**Density and volume per atom for crystals that contain tin**

The data set covers 12 crystals that contain tin. Their density and volume per atom are computed values, from PET-OMat-S calculations run in UPET 0.3.1. Mean atomic mass depends only on the formula, so it is listed as given rather than computed.

```json
[
  {"crystal": "CaMg2Sn2S5", "structure": "I4/mmm", "density (g/cm³)": 3.6, "mean atomic mass (u)": 48.6, "volume per atom (Å³)": 22.218},
  {"crystal": "Si8GeSnC10", "structure": "C222", "density (g/cm³)": 4.0, "mean atomic mass (u)": 26.8, "volume per atom (Å³)": 11.155},
  {"crystal": "Si5SnPbC5", "structure": "P3m1", "density (g/cm³)": 5.1, "mean atomic mass (u)": 43.9, "volume per atom (Å³)": 14.229},
  {"crystal": "CdSnTeSe", "structure": "P3m1", "density (g/cm³)": 5.1, "mean atomic mass (u)": 109.4, "volume per atom (Å³)": 35.485},
  {"crystal": "Ge3Sn", "structure": "P2/m", "density (g/cm³)": 5.2, "mean atomic mass (u)": 84.1, "volume per atom (Å³)": 27.027},
  {"crystal": "GeSnO4", "structure": "I-4m2", "density (g/cm³)": 5.6, "mean atomic mass (u)": 42.6, "volume per atom (Å³)": 12.555},
  {"crystal": "SnSiO4", "structure": "I4_1/a", "density (g/cm³)": 5.8, "mean atomic mass (u)": 35.1, "volume per atom (Å³)": 10.142},
  {"crystal": "SnO2", "structure": "Pbca", "density (g/cm³)": 6.3, "mean atomic mass (u)": 50.2, "volume per atom (Å³)": 13.188},
  {"crystal": "Ti2SnPb3O9", "structure": "Pmm2", "density (g/cm³)": 7.4, "mean atomic mass (u)": 65.3, "volume per atom (Å³)": 14.585},
  {"crystal": "SnPb", "structure": "P4/nmm", "density (g/cm³)": 9.0, "mean atomic mass (u)": 163.0, "volume per atom (Å³)": 30.013},
  {"crystal": "CuAgPdSn", "structure": "Pm", "density (g/cm³)": 9.9, "mean atomic mass (u)": 99.1, "volume per atom (Å³)": 16.705},
  {"crystal": "Mn2ReSn", "structure": "Heusler", "density (g/cm³)": 12.3, "mean atomic mass (u)": 103.7, "volume per atom (Å³)": 14.028}
]
```

The largest volume per atom in the table belongs to CdSnTeSe (35.485 Å³), and the smallest to SnSiO4 (10.142 Å³). As a rule, though not without exception, a larger volume per atom is accompanied by a higher mean atomic mass in this set.

CaMg2Sn2S5 and Mn2ReSn go against this tendency. The volume per atom of CaMg2Sn2S5 is larger (22.218 Å³ compared with 14.028 Å³), but its mean atomic mass, at 48.6 u, is lower than the 103.7 u of Mn2ReSn. For Si5SnPbC5 and Mn2ReSn, the volume per atom is much the same, 14.229 Å³ as against 14.028 Å³. The mean atomic mass is not: 43.9 u for Si5SnPbC5 and 103.7 u for Mn2ReSn. The calculations say nothing about whether all of these crystals can be made. Some have only ever been proposed in theory.